For 14 sheets that contain bromine, the mean nearest-neighbour distance, layer spacing and energy above the bulk given here were calculated with PBE+D3(BJ), using GPAW.

```
crystal         form  mean nearest-neighbour distance (Å)  layer spacing (Å)  energy above the bulk (J/m²)
YCBr        2 layers                               2.1734             9.8339                         0.254
ZrPbPBr     2 layers                               2.6591             9.1027                         0.433
Cd2AsBr     3 layers                               2.6387             7.1358                         0.301
MoAsBr      4 layers                               2.5718             6.5187                         0.957
Pt2PBr      2 layers                               2.4576             6.4490                         0.552
TaAsBr      2 layers                               2.6084             6.3252                         0.647
MgBr2       2 layers                               2.6742             6.3003                         0.212
AuBr        3 layers                               2.5091             6.2580                         0.303
NbAlAs2Br2  2 layers                               2.5274             6.2557                         0.378
ZnGeBr6     2 layers                               2.5254             6.1873                         0.212
PtPBr       5 layers                               2.4828             5.9875                         0.408
PtAsBr      4 layers                               2.5527             5.8896                         0.517
NbAlBr2N2   2 layers                               2.1889             5.6538                         0.379
LiCuBr2     4 layers                               2.4912             5.2166                         0.301
```

The energy above the bulk does not appear to follow the layer spacing in any systematic way for the crystals listed here. The 5 crystals that contain arsenic have a mean energy above the bulk of 0.560 J/m², against 0.339 J/m² for the remaining entries.